## Results for crystals that contain manganese: longitudinal speed of sound, Debye temperature, maximum zone-centre phonon frequency without LO shift and Poisson's ratio

This table gives calculated values, not measured ones: the longitudinal speed of sound, Debye temperature, maximum zone-centre phonon frequency without LO shift and Poisson's ratio of 11 crystals that contain manganese, obtained with PET-OMat-S in UPET 0.3.1.

\begin{tabular}{lrrrrr}
\hline
crystal & structure & longitudinal speed of sound (km/s) & elastic Debye temperature (K) & max. phonon at Γ, no LO shift (cm⁻¹) & Poisson's ratio \\
\hline
Mn2NiAgSb2 & R3m & 4.02 & 231.26 & 226 & 0.3626 \\
MnFe2Pt5 & I4/mmm & 4.38 & 302.51 & 223 & 0.3278 \\
Mn2Fe3 & Fmmm & 5.87 & 451.42 & 295 & 0.3181 \\
Mg4MnN4 & P-43m & 7.60 & 567.07 & 592 & 0.3150 \\
MnFe4Ni3Pt2 & P4mm & 5.14 & 399.81 & 266 & 0.2927 \\
Ba2MnMoO6 & Fm-3m & 5.70 & 431.07 & 725 & 0.2798 \\
TaMnAlRh & F-43m & 5.85 & 453.43 & 303 & 0.2636 \\
NbMnP2 & P-3m1 & 6.63 & 525.94 & 354 & 0.2336 \\
TaMn6PtN2 & P4/mmm & 4.83 & 418.68 & 602 & 0.2303 \\
MnCrSe2 & P-3m1 & 3.56 & 267.26 & 213 & 0.2061 \\
LaMn4Zn8 & I4/mmm & 3.32 & 311.05 & 275 & -0.0323 \\
\hline
\end{tabular}

The highest longitudinal speed of sound belongs to Mg4MnN4 (7.60 km/s), the lowest to LaMn4Zn8 (3.32 km/s). Crystals with a higher Debye temperature mostly have a higher longitudinal speed of sound as well. Counter to this tendency, the longitudinal speed of sound of LaMn4Zn8 (3.32 km/s) is lower than that of Mn2NiAgSb2 (4.02 km/s), even though the Debye temperature of LaMn4Zn8 is higher (311.05 K vs 231.26 K).